Listed below are 12 crystals of three elements together with their net spin moment per atom and volume per atom. The values come from PBE calculations performed in VASP 6.6.1.

```
crystal     structure  net moment per atom (μB)  volume per atom (Å³)
Ce2TeO2        I4/mmm                     0.400                  21.1
MnNi2Pt          P2/m                     1.288                  12.9
V11ReB8          P2/m                     0.000                  10.0
NiW2P3           C2/m                     0.000                  14.2
Hf3Mn2Ga3    P6_3/mcm                     0.551                  16.9
NaCrTe2          R-3m                     0.750                  26.6
SrNi2P4          Fddd                     0.000                  17.0
La2NiGe3       P6/mmm                     0.000                  22.3
Co2Cu21Pd5     P4/mmm                     0.098                  12.6
CsMnI3       P6_3/mmc                     0.000                  42.3
SmZnSi         P4/nmm                     2.002                  21.0
Fe3Rh20B6       Fm-3m                     0.369                  12.4
```

Comparing the net spin moment per atom with the volume per atom across the table reveals no consistent pattern.